Calculated volume per atom and formation energy of crystals that contain zirconium

Each of the 14 crystals that contain zirconium below appears with its volume per atom and formation energy, computed with r2SCAN in VASP.

```
crystal	structure	volume per atom (Å³)	formation energy (eV/atom)
Zr3CN2	P-3m1	12.43	-1.5856
MgZrO3	R3c	11.47	-3.4487
Zr5HfN6	P-6m2	11.98	-1.9507
Zr3Hf3Si2O16	F222	10.45	-3.6212
Zr2HfGeO8	Amm2	10.97	-3.1907
ZrTiMoN3	Pm	10.65	-1.4263
ZrTiO4	P-4m2	10.58	-3.4532
ZrNbAu2	Amm2	18.55	-0.2453
ZrHfSnSe6	P3m1	25.11	-0.8479
ZrSi2	fluorite	20.73	0.2496
Zr2HfTiS2O6	C2	16.57	-2.9306
Zr2N2O	Cc	12.92	-2.3803
ZrTiPb2O6	Amm2	13.68	-2.6594
ZrHfNbN3	I4mm	11.48	-1.7354
```

Where the volume per atom is larger, the formation energy is in most cases higher too. This does not hold for Zr2HfTiS2O6 and ZrTiMoN3. The volume per atom of Zr2HfTiS2O6 is larger (16.57 Å³ against 10.65 Å³), while its formation energy is lower (−2.9306 eV/atom against −1.4263 eV/atom). Among these crystals, the largest volume per atom belongs to ZrHfSnSe6, at 25.11 Å³, and the smallest to Zr3Hf3Si2O16, at 10.45 Å³. With almost equal volume per atom, 10.45 Å³ for Zr3Hf3Si2O16 and 10.65 Å³ for ZrTiMoN3, the two differ clearly in formation energy: −3.6212 eV/atom against −1.4263 eV/atom.